# Fermi velocity and density of states near the Fermi level: values for crystals of space group I4/mmm

Calculations with AM05 in Elk 10.4.9 supplied the Fermi velocity and density of states near the Fermi level shown below for 8 crystals of space group I4/mmm. All structures used here had first been relaxed with PBEsol. Unlike the other columns, the mean atomic mass comes from the formula rather than from the calculations.

```
crystal  mean atomic mass (u)  mean Fermi velocity (×10⁵ m/s)  DOS within 0.2 eV of the Fermi level (states/eV per atom)
Si2Sn                      58                           12.55                                                      0.455
TaAl3                      65                            3.52                                                      0.159
CuGe2                      70                            9.63                                                      0.403
In                        115                           15.16                                                      0.449
ScAu2                     146                            5.73                                                      0.354
TiAu2                     147                            1.64                                                      0.704
YAu2                      161                            6.63                                                      0.355
LuAu2                     190                            7.28                                                      0.317
```

The values give no sign of a systematic link between the Fermi velocity and the density of states near the Fermi level. The density of states near the Fermi level ranges from 0.159 states/eV per atom for TaAl3 to 0.704 states/eV per atom for TiAu2.